# Crystals that contain oxygen: density, minimum direct gap, formation energy and volume per atom

For each of 10 crystals that contain oxygen, the table gives density, minimum direct gap, formation energy and volume per atom. These are PBE results obtained with Quantum ESPRESSO 7.5.

```
crystal,density (g/cm³),minimum direct gap (eV),formation energy (eV/atom),volume per atom (Å³)
TiO2 (C2/m),3.629,3.0,-3.0548,12.2
Sc2Ti2O7 (Fd-3m),4.114,2.4,-3.1823,10.9
LaYSc2O6 (P-3m1),4.738,3.2,-3.4885,14.5
Li2Pd4BiAsO8 (P4mm),6.669,0.8,-0.9942,13.2
LiLaO2 (P3m1),4.351,2.1,-2.6787,17.0
MgTiO3 (I4/mcm),3.748,2.3,-2.7015,10.6
LiZr2SbO6 (P4/mmm),4.847,2.1,-2.3243,13.9
WMoO6 (P4/mmm),5.574,0.3,-1.9834,14.0
Si3SnO8 (P-4),2.744,3.9,-2.3670,16.7
Ti2N2O (Cc),4.363,1.5,-1.8328,10.6
```

The highest formation energy belongs to Li2Pd4BiAsO8, at −0.9942 eV/atom. The lowest belongs to LaYSc2O6, at −3.4885 eV/atom. Crystals with a larger minimum direct gap mostly have a lower formation energy. One exception: Si3SnO8, with minimum direct gap 3.9 eV, has a formation energy of −2.3670 eV/atom, while Sc2Ti2O7, with minimum direct gap 2.4 eV, has −3.1823 eV/atom. So Si3SnO8 has the larger minimum direct gap but its formation energy is higher.